Table of maximum gap near the Fermi level and defect formation energy for oxygen vacancies

For 14 oxygen vacancies we give the maximum gap near the Fermi level and defect formation energy. All values were computed with r2SCAN using VASP.

```
crystal    crystal structure                                               defect  max. gap near the Fermi level (eV)  defect formation energy (eV)
CaCl2O4                    –                   O vacancy, sheet, cell of 27 atoms                                3.21                           0.3
Al2O3                    R3m            O vacancy (site 3 of 3), cell of 34 atoms                                3.96                           2.0
KPd2O3                  R-3m                          O vacancy, cell of 23 atoms                                0.20                           2.4
CdO              zinc blende                          O vacancy, cell of 31 atoms                                1.30                           2.6
SnSiO4                  Cmmm            O vacancy (4-fold site), cell of 23 atoms                                2.77                           4.0
HfSn3O8                 Pmmm            O vacancy (site 2 of 4), cell of 23 atoms                                1.26                           4.7
HfWO5                   C2/m   O vacancy (next to 2 Hf and 1 W), cell of 27 atoms                                1.59                           5.5
MgZnO2                    Cm            O vacancy (site 1 of 6), cell of 35 atoms                                2.10                           5.9
Al2CuAuO4              P-6m2  O vacancy (next to 3 Al and 1 Cu), cell of 31 atoms                                1.38                           6.1
ZnAl4CdO8              F-43m  O vacancy (next to 3 Al and 1 Zn), cell of 27 atoms                                2.50                           6.4
SiO2                    C2/c            O vacancy (site 3 of 5), cell of 23 atoms                                5.49                           6.5
Ta3NbO10                  P1           O vacancy (site 8 of 10), cell of 27 atoms                                2.22                           6.6
La2LuY3O9               P3m1            O vacancy (site 6 of 9), cell of 44 atoms                                2.99                           6.8
ZrO2                P4_2/mnm                          O vacancy, cell of 23 atoms                                2.79                           7.3
```

No clear link between the defect formation energy and the maximum gap near the Fermi level can be seen here. At 5.49 eV, the maximum gap near the Fermi level of the O vacancy in SiO2 is the largest in the table. That of the O vacancy in KPd2O3, 0.20 eV, is the smallest. With almost equal defect formation energies, 6.4 eV for the O vacancy in ZnAl4CdO8 and 6.5 eV for the O vacancy in SiO2, the two still differ clearly in maximum gap near the Fermi level (2.50 eV, 5.49 eV).

All defects are taken as neutral, with energies referred to the pure elements for the atoms exchanged.